Here are electron affinity and band gap for 12 films with (11-20) faces that contain sulfur. None of these are measured. They were calculated with PBE in VASP.

| crystal | crystal structure | film | electron affinity (eV) | band gap (eV) |
|---|---|---|---|---|
| GaInS3(11-20) | R3c | 9.7 Å | 5.5 | 1.0 |
| CrAuS2(11-20) | R-3m | 7.1 Å | 4.9 | 0.3 |
| Hg5Te2Se2S(11-20) | R3m | 9.0 Å | 4.6 | 0.7 |
| Zn2Hg2TeSe2S(11-20) | R3m | 6.4 Å | 4.4 | 1.1 |
| Li2Ga2Se3S(11-20) | – | 8 Å, S at the surface | 4.4 | 1.4 |
| Zn3Cd2S5(11-20) | R3m | 6.0 Å | 3.9 | 2.2 |
| SnPbTeS(11-20) | R3m | 11.0 Å | 3.9 | 0.5 |
| Zn3TeSeS(11-20) | P3m1 | 8.2 Å | 3.8 | 1.8 |
| ZnHgTeS(11-20) | P3m1 | 4.3 Å | 3.8 | 2.0 |
| PbSnS2(11-20) | R-3m | 8.4 Å | 3.4 | 1.1 |
| Pb3TeSeS(11-20) | P3m1 | 4.4 Å | 3.3 | 1.5 |
| La2SO2(11-20) | P-3m1 | 8.1 Å | 1.7 | 2.5 |

Crystals with a larger band gap mostly have a smaller electron affinity. The tendency does not hold for Zn3Cd2S5(11-20) and PbSnS2(11-20). The band gap is 2.2 eV for Zn3Cd2S5(11-20) and 1.1 eV for PbSnS2(11-20). The electron affinity is 3.9 eV for Zn3Cd2S5(11-20) and 3.4 eV for PbSnS2(11-20), so larger for Zn3Cd2S5(11-20). La2SO2(11-20) has the largest band gap, at 2.5 eV. CrAuS2(11-20) has the smallest, at 0.3 eV.